Band gap and effective electron mass for crystals that contain oxygen

Set: 11 crystals that contain oxygen. Quantities: band gap and effective electron mass. Source: vdW-DF-cx calculations in VASP. The crystal structures were relaxed beforehand with PBEsol. The mean atomic mass is not a calculated result. It follows from the formula.

| crystal | mean atomic mass (u) | band gap (eV) | electron mass (mₑ) |
|---|---|---|---|
| Li7NbO6 (R3) | 16.96 | 3.8 | 2.60 |
| ZrHf2SiO8 (I-4m2) | 50.36 | 4.3 | 0.58 |
| Si6GeCO16 (P-4) | 21.21 | 5.4 | 0.67 |
| Ba2SiGeO6 (P2_1) | 47.14 | 4.1 | 0.45 |
| Rb2PNO6 (Pm) | 31.19 | 3.1 | 1.24 |
| Ba4SiGe3O12 (P1) | 49.36 | 3.8 | 0.45 |
| LaYAl2O6 (R32) | 37.78 | 4.6 | 1.29 |
| Cs2PNO6 (Pm) | 40.68 | 3.0 | 1.08 |
| Ba4Si3GeO12 (P1) | 44.91 | 4.3 | 0.50 |
| ZrGeO4 (P4/nbm) | 37.98 | 3.6 | 1.00 |
| GeSnO4 (Pnc2) | 42.56 | 1.4 | 0.19 |

Plotted against the band gap, the effective electron mass shows no clear pattern.